This table gives calculated values of Fermi velocity, density of states near the Fermi level and lattice parameter a for 6 crystals of space group R-3m that contain bromine. The calculations were done with PBE in SIESTA 5.4.2.

| crystal | mean Fermi velocity (×10⁵ m/s) | DOS within 0.2 eV of the Fermi level (states/eV per atom) | a (Å) |
|---|---|---|---|
| Cu2SbBr | 7.0 | 0.331 | 3.5888 |
| Zn2PBr | 6.3 | 0.167 | 3.7649 |
| Zn2AsBr | 7.1 | 0.191 | 3.8712 |
| Zn2SbBr | 8.2 | 0.269 | 4.0418 |
| Zn2BiBr | 8.1 | 0.310 | 4.0853 |
| Cd2SbBr | 7.2 | 0.277 | 4.3073 |

Of the crystals in the table, Cd2SbBr has the largest lattice parameter a, at 4.3073 Å, and Cu2SbBr has the smallest, at 3.5888 Å. As a rule, crystals with a larger lattice parameter a also have a higher Fermi velocity, though there are exceptions.

Compared with Zn2SbBr, Cd2SbBr has the larger lattice parameter a (4.3073 Å against 4.0418 Å), yet its Fermi velocity of 7.2 ×10⁵ m/s is lower than the 8.2 ×10⁵ m/s of Zn2SbBr. For Zn2PBr 3.7649 Å, Zn2AsBr 3.8712 Å, Zn2SbBr 4.0418 Å, Zn2BiBr 4.0853 Å, where a single element moves down its group, the lattice parameter a rises steadily from one crystal to the next.